The table below lists the surface energy, electron affinity and band gap of 11 films that contain copper, all calculated with PBEsol in Quantum ESPRESSO 7.5.

```
crystal,crystal structure,film,surface energy (J/m²),electron affinity (eV),band gap (eV)
YCuO2(11-20),R-3m,5.3 Å,1.13,1.85,1.663
GaCu2BS4(100),I-4,12.7 Å,1.11,4.34,1.164
Ga2CuAgO4(11-20),P-6m2,6.0 Å,0.98,4.34,0.535
Cu2O(111),Pn-3m,9.7 Å,0.91,4.28,0.580
La2YCu3O6(110),C2/m,3.6 Å,0.76,2.22,1.834
Cu2S(001),P4_32_12,10.4 Å,0.62,3.59,1.030
GaCuSe2(110),I-42d,3.9 Å,0.37,3.69,1.902
Cu2GeSe3(100),Imm2,4.0 Å,0.36,4.23,0.523
CuAgS(100),Cmcm,3.9 Å,0.35,3.04,2.346
TlCuSe2(110),I-42d,4.1 Å,0.30,4.62,0.246
AlCuTe2(11-20),P3m1,4.2 Å,0.30,3.47,1.729
```

The band gap is largest for CuAgS(100), at 2.346 eV, and smallest for TlCuSe2(110), at 0.246 eV. The band gap and the electron affinity tend to move in opposite directions: where the band gap is larger, the electron affinity is mostly smaller. GaCuSe2(110) and YCuO2(11-20) go against this: GaCuSe2(110) has the larger band gap of the two (1.902 eV against 1.663 eV), yet its electron affinity is larger (3.69 eV against 1.85 eV).